Calculated work function and density of states near the Fermi level for films with (0001) faces

The work function and density of states near the Fermi level shown for these 13 films with (0001) faces come from r2SCAN calculations run in VASP 6.6.1. Structural relaxation preceded these calculations and used PBE.

```
crystal       crystal structure                    film  work function (eV)  DOS within 0.2 eV of the Fermi level (states/eV per atom)
GeSn(0001)                 R-3m        21.5 Å, H-capped               4.614                                                       0.02
LiZn3(0001)            P6_3/mmc                   8.7 Å               4.203                                                       0.29
Ag(0001)                    hcp                  14.4 Å               4.376                                                       0.29
Al3Pd2(0001)              P-3m1                   5.2 Å               4.611                                                       0.34
HfPd3(0001)            P6_3/mmc                   7.0 Å               4.947                                                       0.36
In3Ni2(0001)              P-3m1                  10.7 Å               4.220                                                       0.48
Ti2O3(0001)                R-3c                   4.7 Å               3.170                                                       0.67
RuMo(0001)                    –  9 Å, Mo at the surface               5.037                                                       0.86
W3Mo(0001)                 R-3m                   3.7 Å               4.061                                                       0.89
Zr(0001)                    hcp                  12.9 Å               4.315                                                       1.15
Mn3Ir(0001)                   –  8 Å, Mn at the surface               4.988                                                       1.15
NbCo3(0001)            P6_3/mmc                   8.3 Å               5.040                                                       1.57
Lu(0001)                    hcp                  21.9 Å               3.474                                                       1.97
```

Of the crystals listed, NbCo3(0001) has the largest work function, at 5.040 eV, and Ti2O3(0001) the smallest, at 3.170 eV. No clear link between the work function and the density of states near the Fermi level appears in these data.